Results for crystals of space group F-43m that contain silver, lattice parameter a and density of states near the Fermi level

This log entry collects the lattice parameter a and density of states near the Fermi level of 7 crystals of space group F-43m that contain silver, calculated at the PBEsol level in Quantum ESPRESSO.

```
crystal    a (Å)  DOS within 0.2 eV of the Fermi level (states/eV per atom)
Co2AgSn   6.1400                                                      1.333
BaLaAg4   8.2400                                                      0.837
AgPtRhBi  6.5282                                                      0.796
ScAlCdAg  6.6346                                                      0.378
MgAgAuSn  6.7097                                                      0.307
Li2AgPb   6.6284                                                      0.265
LiAlAgAu  6.2888                                                      0.264
```

Across these crystals, lattice parameter a and density of states near the Fermi level do not follow each other in any evident way.